Data set on films with (11-20) faces that contain platinum: ionisation energy and minimum direct gap

The table below lists the ionisation energy and minimum direct gap of 6 films with (11-20) faces that contain platinum, as calculated with HSE06@PBE in GPAW. All structures were relaxed beforehand with PBEsol, and these geometries were kept for the present calculations.

```
crystal         crystal structure                     film  ionisation energy (eV)  minimum direct gap (eV)
CsKPtC2(11-20)                  –  10 Å, Cs at the surface                    2.62                      1.8
RbKPtC2(11-20)                  –  10 Å, Rb at the surface                    2.72                      1.7
Cs2PtC2(11-20)              P-3m1                    8.4 Å                    2.87                      1.6
K2PtC2(11-20)                   –   10 Å, K at the surface                    2.96                      1.5
KNaPtC2(11-20)                  –  10 Å, Na at the surface                    3.84                      1.2
K4PdPt(11-20)                R-3m                    8.0 Å                    3.31                      1.1
```

- The ionisation energies range from 2.62 eV for CsKPtC2(11-20) to 3.84 eV for KNaPtC2(11-20).
- An inverse relation between minimum direct gap and ionisation energy is observed: a larger minimum direct gap mostly goes with a lower ionisation energy.
- This does not hold for KNaPtC2(11-20) compared with K4PdPt(11-20). With a larger minimum direct gap, 1.2 eV versus 1.1 eV, KNaPtC2(11-20) nonetheless has a higher ionisation energy, 3.84 eV versus 3.31 eV.